The following table gives the calculated minimum direct gap and electron affinity for each of 8 sheets that contain sulfur. All values were obtained with TPSS in VASP. The structures on which these results rest had been relaxed with PBE+D3(BJ) beforehand.

| crystal | form | minimum direct gap (eV) | electron affinity (eV) |
|---|---|---|---|
| In2SeS | 2 layers | 1.39 | 4.465 |
| ZrSnS4 | 2 layers | 1.02 | 6.351 |
| MoS2 | 2 layers | 1.76 | 4.229 |
| WMoS4 | single layer | 1.81 | 4.037 |
| ZrHf2S6 | 2 layers | 1.28 | 5.289 |
| WSeS | single layer | 1.71 | 3.687 |
| SnS2 | single layer | 1.94 | 5.156 |
| SnSeS | single layer | 1.17 | 5.181 |

The minimum direct gap is largest for SnS2, which reaches 1.94 eV, and smallest for ZrSnS4, which has 1.02 eV. On the whole, crystals with a larger electron affinity have a smaller minimum direct gap. The tendency does not hold in every case. Compare SnS2 and WSeS: the former has the larger electron affinity (5.156 eV against 3.687 eV), but its minimum direct gap is larger (1.94 eV against 1.71 eV). The crystals SnS2 and SnSeS have nearly the same electron affinity (5.156 eV and 5.181 eV) but clearly different minimum direct gaps (1.94 eV and 1.17 eV).